The mean nearest-neighbour distance, Young's modulus and bulk modulus shown here for 18 crystals that contain bismuth are calculated values. SevenNet was used, with SevenNet-l3i5 as the method.

\begin{tabular}{lrrr}
\hline
crystal & mean nearest-neighbour distance (Å) & Young's modulus (GPa) & bulk modulus (GPa) \\
\hline
CoAgBi4 (P2\_1/c) & 2.659 & 18.47 & 48.00 \\
Cd2Ge2Bi2AsP (P1) & 2.559 & 22.77 & 36.78 \\
BaMg2Bi2 (P-3m1) & 3.111 & 27.99 & 31.81 \\
Bi3Sb5 (Cm) & 2.966 & 34.71 & 38.68 \\
BaSr5GaBiO2 (P4/mmm) & 2.824 & 40.68 & 28.61 \\
LiBiO2 (P6\_3/mmc) & 1.969 & 45.33 & 82.57 \\
Ca3TiBi2C (P-6m2) & 2.759 & 48.06 & 60.46 \\
Bi4AsBrO4 (C2/m) & 2.423 & 54.02 & 38.66 \\
TlBiSeO (P4/mmm) & 2.781 & 54.60 & 70.53 \\
MnCoBiSb3 (Pm) & 2.595 & 62.52 & 65.47 \\
Pd3Bi2Te2 (R-3m) & 2.788 & 62.84 & 74.46 \\
V4Fe4BiAs3 (P-43m) & 2.421 & 102.96 & 149.70 \\
ScTi2BiO6 (R3) & 2.045 & 103.80 & 143.20 \\
Ba2PbBiO6 (C2/m) & 2.319 & 111.38 & 102.62 \\
NbBiO5 (Cc) & 1.984 & 119.04 & 85.62 \\
NbBiO4 (Cmmm) & 2.067 & 141.99 & 141.41 \\
GaBiO3 (Imma) & 2.094 & 152.09 & 148.84 \\
BiVO4 (Cmmm) & 2.000 & 165.14 & 148.87 \\
\hline
\end{tabular}

A tendency can be seen for the mean nearest-neighbour distance to be smaller in crystals whose bulk modulus is higher. This does not hold for every pair. V4Fe4BiAs3 has a higher bulk modulus than LiBiO2 (149.70 GPa against 82.57 GPa), but a larger mean nearest-neighbour distance (2.421 Å against 1.969 Å).